The table lists the mean nearest-neighbour distance, density and formation energy of 8 crystals of space group C2/m, all calculated with PBEsol in VASP.

```
crystal      mean nearest-neighbour distance (Å)  density (g/cm³)  formation energy (eV/atom)
LaTaPb2O6                                   2.13            9.036                      −2.384
Li3VCo2O6                                   1.96            4.842                      −1.827
ScInCu2O4                                   1.90            5.521                      −1.790
Ru3WO8                                      1.94            8.059                      −1.407
TaSeN                                       2.13            7.836                      −0.711
TiNbSi4                                     2.49            4.899                      −0.586
Ti2Ta4NbVB8                                 2.23            9.512                      −0.572
Ag2SbPS4                                    2.58            5.559                      −0.071
```

Of the crystals in the table, Ag2SbPS4 has the highest formation energy, at −0.071 eV/atom, and LaTaPb2O6 the lowest, at −2.384 eV/atom. Sorting the table by mean nearest-neighbour distance shows the formation energy increasing for the most part.

An exception is LaTaPb2O6: its mean nearest-neighbour distance is larger than that of Ru3WO8 (2.13 Å against 1.94 Å), yet its formation energy is lower (−2.384 eV/atom against −1.407 eV/atom). A mean formation energy of −1.852 eV/atom is found for the 4 crystals that contain oxygen, and of −0.485 eV/atom for the rest.